Calculations with PBEsol, carried out in VASP, provided the density of states near the Fermi level, distance to the site's neighbours and change in volume per atom of the 6 gold-doped crystals that contain molybdenum given in the table.

| crystal | crystal structure | defect | DOS within 0.4 eV of the Fermi level (states/eV per atom) | mean distance to neighbours (Å) | change in volume (%) |
|---|---|---|---|---|---|
| IrMo3 | Pm-3n | Au-doped, cell of 32 atoms | 1.05 | 2.79 | 0.432 |
| AlPtMo6 | Pm-3 | Au-doped, cell of 32 atoms | 0.64 | 2.79 | 0.328 |
| PtIrMo6 | Pm-3 | Au-doped, cell of 32 atoms | 1.00 | 2.79 | 0.396 |
| TaRuWMo | F-43m | Au-doped, cell of 32 atoms | 0.76 | 2.78 | 0.806 |
| NbCo6Mo | P-6m2 | Au-doped, cell of 24 atoms | 0.92 | 2.60 | 3.010 |
| TaCo4Mo | F-43m | Au-doped, cell of 24 atoms | 1.51 | 2.45 | 2.958 |

In general, a larger change in volume per atom is accompanied by a smaller distance to the site's neighbours. One deviation from the trend is found when Au-doped NbCo6Mo is compared with Au-doped TaCo4Mo: with a larger change in volume per atom (3.010 % against 2.958 %), Au-doped NbCo6Mo nevertheless has a distance to the site's neighbours that is larger (2.60 Å against 2.45 Å). The largest change in volume per atom in the table is found for Au-doped NbCo6Mo, at 3.010 %, and the smallest for Au-doped AlPtMo6, at 0.328 %.